Here you will find 6 crystals of space group R-3m together with their density, density of states near the Fermi level and mean nearest-neighbour distance. Every value comes from a rev-vdW-DF2 calculation run in CP2K.

| crystal | density (g/cm³) | DOS within 0.2 eV of the Fermi level (states/eV per atom) | mean nearest-neighbour distance (Å) |
|---|---|---|---|
| CsSr4 | 2.67 | 1.3 | 4.2755 |
| Ba2N | 4.49 | 0.6 | 2.7846 |
| Al2Cu5Rh | 7.71 | 0.3 | 2.4879 |
| Hf4NbN5 | 12.81 | 0.3 | 2.2329 |
| B2PN | 3.51 | 0.3 | 1.9393 |
| ZrHfC2 | 9.70 | 0.1 | 2.3204 |

The mean nearest-neighbour distance spans from 1.9393 Å for B2PN up to 4.2755 Å for CsSr4. On the whole, mean nearest-neighbour distance and density of states near the Fermi level rise together here: a larger mean nearest-neighbour distance usually comes with a higher density of states near the Fermi level. The trend does not hold for ZrHfC2 and B2PN. ZrHfC2 has a larger mean nearest-neighbour distance than B2PN (2.3204 Å and 1.9393 Å). Its density of states near the Fermi level of 0.1 states/eV per atom is still lower than the 0.3 states/eV per atom of B2PN.